Crystals that contain nickel: computed Poisson's ratio and electron mean free path at 300 K

Listed below are the Poisson's ratio and electron mean free path at 300 K of 7 crystals that contain nickel. The values were calculated with the unnamed plane-wave code at the PBEsol level.

\begin{tabular}{lrrr}
\hline
crystal & structure & Poisson's ratio & electron mean free path at 300 K (nm) \\
\hline
Ti2NiW & P4/mmm & 0.3474 & 3.98 \\
TaNi6Si4 & P-6m2 & 0.3279 & 4.70 \\
Mg2Ni3B & R-3m & 0.2690 & 6.07 \\
BaNiCu2 & R3m & 0.3302 & 10.69 \\
In3Ni2Au & Cmmm & 0.3231 & 11.26 \\
NiB & Cmcm & 0.3161 & 11.65 \\
Al4Ni5Cu & P4/mmm & 0.3492 & 17.06 \\
\hline
\end{tabular}

With 17.06 nm, the electron mean free path at 300 K of Al4Ni5Cu is the longest in the set. The shortest electron mean free path at 300 K, 3.98 nm, is calculated for Ti2NiW. The Poisson's ratio and the electron mean free path at 300 K of the listed crystals do not appear to be correlated in any clear way. Ti2NiW and Al4Ni5Cu have nearly the same Poisson's ratio (0.3474 and 0.3492) but clearly different electron mean free paths at 300 K (3.98 nm and 17.06 nm).